The Poisson's ratio, maximum zone-centre phonon frequency without LO shift and shear modulus of crystals of space group Cm

For 10 crystals of space group Cm we list here the Poisson's ratio, maximum zone-centre phonon frequency without LO shift and shear modulus, which were obtained from calculations with PET-MAD-S 1.6+D3(BJ), carried out in UPET 0.3.1.

| crystal | Poisson's ratio | max. phonon at Γ, no LO shift (cm⁻¹) | shear modulus (GPa) |
|---|---|---|---|
| Ga2In4Se5S | 0.2618 | 315 | 17.37 |
| W4Se5O3 | 0.2483 | 576 | 30.74 |
| SbP5 | 0.1887 | 432 | 21.68 |
| BiSb3Te2Se4 | 0.2709 | 201 | 18.76 |
| Tl2Pt4Bi3I3 | 0.3142 | 154 | 12.50 |
| Mo4TeSe4S3 | 0.2195 | 420 | 29.38 |
| ScBi2SbTe6 | 0.2477 | 212 | 18.37 |
| Sb4Te3Se2S | 0.2431 | 191 | 17.78 |
| Al2Ga3InSb6 | 0.2777 | 318 | 25.90 |
| GaInSeS | 0.2724 | 337 | 17.35 |

- Among these crystals the maximum zone-centre phonon frequency without LO shift is highest for W4Se5O3, at 576 cm⁻¹, and lowest for Tl2Pt4Bi3I3, at 154 cm⁻¹.
- Comparing the shear modulus with the maximum zone-centre phonon frequency without LO shift, one finds that the two mostly rise together, a higher shear modulus going with a higher maximum zone-centre phonon frequency without LO shift in most of the table.
- Compare BiSb3Te2Se4 and GaInSeS. Although the shear modulus of BiSb3Te2Se4 is higher (18.76 GPa against 17.35 GPa), its maximum zone-centre phonon frequency without LO shift (201 cm⁻¹) is lower than the 337 cm⁻¹ of GaInSeS.